# Calculation of ionisation energy, minimum direct gap and electron affinity for films that contain aluminium

The table lists the ionisation energy, minimum direct gap and electron affinity of 6 films that contain aluminium, as calculated with PBE in Quantum ESPRESSO 7.5. The crystal structures had been relaxed with LDA before these calculations were made.

| crystal | crystal structure | film | ionisation energy (eV) | minimum direct gap (eV) | electron affinity (eV) |
|---|---|---|---|---|---|
| Al2O3(0001) | R-3c | 10.8 Å | 6.295 | 4.7 | 1.61 |
| AlP(110) | zinc blende | 7.7 Å | 5.763 | 1.8 | 4.39 |
| InAlN2(11-20) | P3m1 | 9.8 Å | 5.204 | 1.1 | 4.12 |
| YAlO3(11-20) | P3m1 | 9.9 Å | 4.638 | 2.9 | 1.79 |
| ScAlN2(11-20) | P-6m2 | 3.5 Å | 3.637 | 1.2 | 2.43 |
| LuAl3O6(0001) | – | 9 Å, Lu at the surface | 1.856 | 0.6 | 1.28 |

Crystals with a higher ionisation energy tend to have a larger minimum direct gap as well. Against the trend, a higher ionisation energy is found for AlP(110) than for YAlO3(11-20) (5.763 eV and 4.638 eV), whereas the minimum direct gap of AlP(110) is smaller: 1.8 eV, compared with 2.9 eV. For Al2O3(0001) a minimum direct gap of 4.7 eV was obtained, the largest in the set, and for LuAl3O6(0001) one of 0.6 eV, the smallest. A mean minimum direct gap of 2.7 eV is found for the 3 crystals that contain oxygen, compared with 1.4 eV for the rest.